**Density of states near the Fermi level, distance to the site's neighbours and change in volume per atom for point defects in crystals that contain hafnium**

The table lists density of states near the Fermi level, distance to the site's neighbours and change in volume per atom for 13 point defects in crystals that contain hafnium, calculated with PBEsol in VASP 6.6.1.

\begin{tabular}{lrrrrr}
\hline
crystal & crystal structure & defect & DOS within 0.4 eV of the Fermi level (states/eV per atom) & mean distance to neighbours (Å) & change in volume (\%) \\
\hline
ZrHfAl4C5 & R3m & 6.67\% N & 0.101 & 2.05 & -0.86 \\
HfB2 & P6/mmm & 12.5\% Pb & 0.136 & 2.63 & 3.91 \\
HfTaC2 & P4/mmm & 6.25\% N & 0.244 & 2.30 & -0.18 \\
Hf2SiAs3 & P-4m2 & 25\% Zr & 0.292 & 2.79 & 0.61 \\
Hf2NbCN2 & P3m1 & Zr-doped, cell of 24 atoms & 0.293 & 2.26 & 0.31 \\
HfTiCN & R3m & 14.3\% O & 0.297 & 2.27 & 0.23 \\
HfNb2CN2 & P-3m1 & O-doped, cell of 24 atoms & 0.299 & 2.37 & 0.42 \\
HfNbCN & R3m & B-doped, +1.5\% biaxial strain in the (0001) plane, cell of 28 atoms & 0.326 & 2.27 & 0.39 \\
Zr4HfN5 & I4/mmm & 12.5\% Ti & 0.336 & 2.24 & -1.77 \\
Zr2HfTiN4 & P2/m & C-doped, cell of 32 atoms & 0.343 & 2.23 & 0.53 \\
Zr2Hf2TiN5 & R-3m & 16.7\% Ta & 0.350 & 2.23 & -0.89 \\
ZrHfTiN3 & P3m1 & Bi-doped, cell of 24 atoms & 0.353 & 2.34 & 5.44 \\
HfAl2 & P6\_3/mmc & Ti-doped, cell of 36 atoms & 0.371 & 3.08 & -0.57 \\
\hline
\end{tabular}

The change in volume per atom does not follow the density of states near the Fermi level in any clear way. Density of states near the Fermi level barely separates Zr2Hf2TiN5 with 16.7% Ta from Bi-doped ZrHfTiN3 (0.350 states/eV per atom, 0.353 states/eV per atom). Change in volume per atom does: -0.89 % against 5.44 %.